This section turns to 9 crystals of space group I4/mmm, whose mean nearest-neighbour distance and density were computed with EAM as implemented in LAMMPS 22 Jul 2025 and are listed in the table that follows. The mean atomic mass requires no calculation, since it is fixed by the chemical formula alone.

```
crystal   mean nearest-neighbour distance (Å)  density (g/cm³)  mean atomic mass (u)
Au2Pt                                   2.823           19.881                   196
TaW2                                    2.769           18.470                   183
Cu3Au5                                  2.745           16.673                   147
TaWMo10                                 2.732           11.577                   110
Ni5Pd3                                  2.605           10.080                    77
AlCu8                                   2.551            8.253                    59
Fe4Ni3Pt                                2.517           10.791                    74
Co2Cu                                   2.499            8.839                    60
CoNi2Cu2                                2.497            8.931                    61
```

Looking across the table, the mean atomic mass is mostly higher where the density is higher, even if this does not hold for every pair of crystals. Fe4Ni3Pt runs against this tendency: its density of 10.791 g/cm³ is higher than that of Ni5Pd3 (10.080 g/cm³), yet its mean atomic mass, 74 u, is lower than the 77 u found for Ni5Pd3. That Ni5Pd3 is less dense than Fe4Ni3Pt even though its atoms are heavier is explained by the room they occupy: 12.62 Å³ per atom in Ni5Pd3, compared with 11.44 Å³ in Fe4Ni3Pt. Of all the crystals listed, Au2Pt shows the highest density (19.881 g/cm³), while the lowest density belongs to AlCu8 (8.253 g/cm³). For the 3 crystals that contain nickel, the density averages 9.934 g/cm³, whereas for the remaining crystals it averages 13.949 g/cm³.